### Computed Young's modulus, longitudinal speed of sound, volume per atom and formation energy of crystals that contain platinum

For 17 crystals that contain platinum, the Young's modulus, longitudinal speed of sound, volume per atom and formation energy were computed with UPET 0.3.1 using PET-OMAD-S. The values are collected in the table below.

```
crystal                Young's modulus (GPa)  longitudinal speed of sound (km/s)  volume per atom (Å³)  formation energy (eV/atom)
LaPt (Cmcm)                            20.25                               2.916                24.662                       −1.17
Cd8CuPt3 (Pm-3m)                       33.56                               3.172                20.796                       −0.10
PtPbTeSe (R3m)                         38.81                               2.782                24.228                       −0.24
Li2Cd4AuPt (R3m)                       50.03                               2.989                17.223                       −0.31
PdPtPbSb (P3m1)                        82.82                               3.470                20.985                       −0.34
Zr4ZnPt (C2/m)                        100.33                               4.300                19.524                       −0.46
Cu6Pt (C2/m)                          132.83                               4.480                11.953                       −0.06
YPtSb (half-Heusler)                  134.71                               4.248                23.235                       −1.23
ZrPt (Cmcm)                           140.62                               4.310                18.675                       −1.09
AlCuAgPt (P4/mmm)                     149.86                               4.393                14.247                       −0.40
Pt2SiGe (P2_1/m)                      153.67                               4.335                15.520                       −0.63
TiPtGe (half-Heusler)                 155.33                               4.799                17.267                       −0.90
Pt4As7N (R3)                          181.48                               4.685                16.928                       −0.28
Nb3Pt (Pm-3n)                         200.91                               5.061                16.896                       −0.43
AgPtMo6 (Pm-3)                        242.93                               5.611                15.312                        0.12
TaPt2W5 (P-4m2)                       253.63                               4.572                15.725                       −0.07
AlPtW6 (Pm-3)                         341.54                               5.022                15.348                       −0.07
```

The highest longitudinal speed of sound in the table, 5.611 km/s, belongs to AgPtMo6, whereas PtPbTeSe has the lowest, 2.782 km/s. The table shows a general tendency for the Young's modulus to rise with the longitudinal speed of sound, even if individual crystals depart from it.

The tendency is not without exceptions. Thus Cu6Pt has a higher longitudinal speed of sound than ZrPt (4.480 km/s against 4.310 km/s), yet its Young's modulus is lower: 132.83 GPa compared with 140.62 GPa. Between Nb3Pt and AlPtW6, the longitudinal speed of sound hardly differs (5.061 km/s compared with 5.022 km/s), while the Young's modulus differs markedly (200.91 GPa compared with 341.54 GPa).